# Calculated lattice parameter a and density for crystals of space group P-43m that contain selenium

Calculations with PBE in VASP 6.6.1 supplied the lattice parameter a and density for the 14 crystals of space group P-43m that contain selenium listed here.

| crystal | a (Å) | density (g/cm³) |
|---|---|---|
| Be3CdSe4 | 5.4472 | 4.7 |
| SeS4 | 5.1619 | 2.5 |
| Zn4Se | 4.6366 | 5.7 |
| AsSe4 | 4.9445 | 5.4 |
| MgCd3Se4 | 6.1533 | 4.8 |
| Be4Se3 | 4.9443 | 3.7 |
| As4Se | 5.2804 | 4.3 |
| Mg4Se | 5.1079 | 2.2 |
| Ge4Se3 | 5.5483 | 5.1 |
| GaSe4 | 4.9251 | 5.4 |
| Be4Se | 4.0003 | 3.0 |
| Zn3CdSe4 | 5.8542 | 5.2 |
| Be4TeSe3 | 5.3216 | 4.4 |
| B7Se | 4.2036 | 3.5 |

Within this set, density and lattice parameter a vary without an evident link. Among these crystals, MgCd3Se4 has the largest lattice parameter a, at 6.1533 Å, and Be4Se the smallest, at 4.0003 Å.